### Computed effective electron mass and minimum direct gap for crystals of four elements

This table collects optB88-vdW results for the effective electron mass and minimum direct gap of 6 crystals of four elements. I performed the calculations with CP2K. The geometries come from an earlier relaxation with LDA, not from the method used for the properties. The column of mean atomic masses reflects only the composition given by each formula, not the calculations.

| crystal | structure | electron mass (mₑ) | minimum direct gap (eV) | mean atomic mass (u) |
|---|---|---|---|---|
| Al2In2SbAs3 | Pm | 0.05 | 0.5 | 79 |
| Al2In2As3P | Pm | 0.08 | 0.9 | 67 |
| Zn2SiGeN4 | P2_1 | 0.28 | 3.0 | 36 |
| SiGeSn2N4 | Pmc2_1 | 0.30 | 1.4 | 49 |
| Mg2SiGeN4 | P2_1 | 0.32 | 3.9 | 26 |
| HfSi4GeN8 | R3m | 0.35 | 1.7 | 34 |

Of all entries, Mg2SiGeN4 has the largest minimum direct gap (3.9 eV) and Al2In2SbAs3 the smallest (0.5 eV). I observe a tendency for the mean atomic mass to decrease as the minimum direct gap increases, with some exceptions. Compare Zn2SiGeN4 and HfSi4GeN8. The minimum direct gap of Zn2SiGeN4 is larger (3.0 eV against 1.7 eV), but its mean atomic mass is higher (36 u against 34 u), contrary to the tendency.